Density of states near the Fermi level, mean nearest-neighbour distance and work function of films with (001) faces

Calculated values of density of states near the Fermi level, mean nearest-neighbour distance and work function for 13 films with (001) faces are collected in the table. The calculations used PBEsol in VASP.

```
crystal          crystal structure                     film  DOS within 0.2 eV of the Fermi level (states/eV per atom)  mean nearest-neighbour distance (Å)  work function (eV)
NaTl(001)                        –   8 Å, Na at the surface                                                        0.7                                3.238                 3.0
Li(001)                        fcc                   12.9 Å                                                        0.5                                3.044                 3.2
Zr3Sb2As(001)                    –   8 Å, As at the surface                                                        0.6                                2.805                 3.8
AuPd2(001)                    Cmcm                    5.9 Å                                                        1.3                                2.746                 5.3
Pt(001)                        fcc                    5.9 Å                                                        1.8                                2.727                 5.8
VPt2(001)                     Immm                   12.6 Å                                                        1.1                                2.667                 5.4
Cu2Pd3(001)                      –  10 Å, Cu at the surface                                                        1.2                                2.595                 4.6
Ti2Pd3(001)                   Cmcm                    9.1 Å                                                        0.9                                2.566                 4.4
Zr2Ti3Si10(001)                  –  11 Å, Zr at the surface                                                        0.5                                2.543                 3.4
TiIrSi2(001)                P2_1/m                   12.0 Å                                                        0.6                                2.406                 5.0
FeNi2Ru(001)                     –   8 Å, Ru at the surface                                                        1.3                                2.402                 4.9
ZrHfC2(001)                      –   9 Å, Hf at the surface                                                        0.2                                2.271                 4.2
Li2TiFeO4(001)                   –   8 Å, Fe at the surface                                                        0.3                                1.994                 3.6
```

The work function is largest for Pt(001) (5.8 eV) and smallest for NaTl(001) (3.0 eV). On the whole, the crystals with a higher density of states near the Fermi level are also those with a larger work function, with some exceptions. Against the trend, the work function of NaTl(001) (3.0 eV) is smaller than that of ZrHfC2(001) (4.2 eV), even though the density of states near the Fermi level of NaTl(001) is higher, 0.7 states/eV per atom against 0.2 states/eV per atom.